Crystals of space group R-3m that contain iridium: lattice parameter c and net spin moment per atom

For 7 crystals of space group R-3m that contain iridium I calculated the lattice parameter c and net spin moment per atom with PBE, using VASP, and collected the results in the table below.

```
crystal     c (Å)  net moment per atom (μB)
Mn6IrGe4    19.60                      1.38
K6CrIrF12   31.06                      0.15
Co2RhIr     25.28                      0.98
Mn2HgIr4Ge  21.69                      1.02
Ni3Ir       24.64                      0.57
Nb4V2ZnIr6  25.94                      0.00
Co2NiIr     24.79                      1.14
```

As a rough rule, crystals with a larger net spin moment per atom here tend to have a smaller lattice parameter c, though not in every case. For K6CrIrF12 and Nb4V2ZnIr6, the net spin moment per atom is 0.15 μB and 0.00 μB, and the lattice parameter c is 31.06 Å and 25.94 Å. Here the crystal with the larger net spin moment per atom has the larger lattice parameter c, against the tendency. In this set, Mn6IrGe4 has the largest net spin moment per atom, 1.38 μB, and Nb4V2ZnIr6 the smallest, 0.00 μB.